### Maximum zone-centre phonon frequency without LO shift and density across crystals that contain silver

I ran PET-OMAD-S calculations in UPET 0.3.1 on 14 crystals that contain silver, and the table below collects their maximum zone-centre phonon frequency without LO shift and density. The mean atomic mass needs no calculation. It is fixed by the formula. Caveat: calculations of this kind say nothing about whether all of these crystals can be made, and some have only been described on paper.

| crystal | max. phonon at Γ, no LO shift (cm⁻¹) | density (g/cm³) | mean atomic mass (u) |
|---|---|---|---|
| Ag2HgSn (F-43m) | 99.3 | 11.1 | 133.76 |
| AgMo (Pmma) | 220.3 | 10.7 | 101.91 |
| CdAg3 (Cu3Au type) | 163.0 | 10.5 | 109.00 |
| Cu3Ag3Sn2 (Pm) | 190.7 | 9.7 | 93.96 |
| Ag2Sb (R-3m) | 152.0 | 9.3 | 112.50 |
| LaAg3Si2 (P6/mmm) | 287.7 | 7.6 | 86.45 |
| AgGeB (P6_3/mmc) | 660.6 | 7.1 | 63.77 |
| LaAgO2 (R-3m) | 556.9 | 6.1 | 69.69 |
| AgHgI2 (P3m1) | 114.0 | 6.1 | 140.56 |
| LaAl2Ag (P4/nmm) | 242.7 | 6.0 | 75.19 |
| CdAg2GeSe4 (I-42m) | 258.7 | 5.8 | 89.58 |
| Ag6SbPS6 (R3) | 422.4 | 5.7 | 70.88 |
| NaAgB2Se4 (I422) | 676.1 | 5.4 | 58.55 |
| CsKLaAgCl6 (F-43m) | 293.2 | 3.3 | 63.15 |

Where the maximum zone-centre phonon frequency without LO shift is higher, the mean atomic mass is usually lower. Compare LaAgO2 with CsKLaAgCl6: LaAgO2 has the higher maximum zone-centre phonon frequency without LO shift (556.9 cm⁻¹ versus 293.2 cm⁻¹), but a mean atomic mass (69.69 u) that is higher than that of CsKLaAgCl6 (63.15 u). I find the highest maximum zone-centre phonon frequency without LO shift for NaAgB2Se4 (676.1 cm⁻¹) and the lowest for Ag2HgSn (99.3 cm⁻¹).